### Fermi velocity and volume per atom of crystals of space group Fm-3m

Below are 8 crystals of space group Fm-3m. The Fermi velocity and volume per atom shown for them are PBEsol results from VASP.

\begin{tabular}{lrr}
\hline
crystal & mean Fermi velocity (×10⁵ m/s) & volume per atom (Å³) \\
\hline
Hg3Sb & 7.926 & 24.076 \\
Cu3Bi & 7.819 & 15.623 \\
Li3Zn & 7.433 & 15.858 \\
Sr3Ga & 3.377 & 36.015 \\
Fe3Sn & 3.319 & 12.929 \\
Fe3Pb & 3.281 & 13.731 \\
Fe3Ge & 2.745 & 11.177 \\
Fe3Ni & 2.048 & 11.097 \\
\hline
\end{tabular}

Hg3Sb has the highest Fermi velocity here, 7.926 ×10⁵ m/s. Fe3Ni has the lowest, 2.048 ×10⁵ m/s. Put the volume per atom next to the Fermi velocity. Where the volume per atom is larger, the Fermi velocity is mostly higher as well.

Compare Sr3Ga with Cu3Bi. The volume per atom is 36.015 Å³ for Sr3Ga and 15.623 Å³ for Cu3Bi. The Fermi velocity is 3.377 ×10⁵ m/s for Sr3Ga and 7.819 ×10⁵ m/s for Cu3Bi. So here the trend breaks, since the Fermi velocity of Sr3Ga is lower. Look at the 4 crystals that contain iron. On average their Fermi velocity is 2.848 ×10⁵ m/s. For the rest it is 6.639 ×10⁵ m/s. Go down a group with one element: Fe3Ge 2.745 ×10⁵ m/s, Fe3Sn 3.319 ×10⁵ m/s, Fe3Pb 3.281 ×10⁵ m/s. The Fermi velocity does not follow one direction along the way.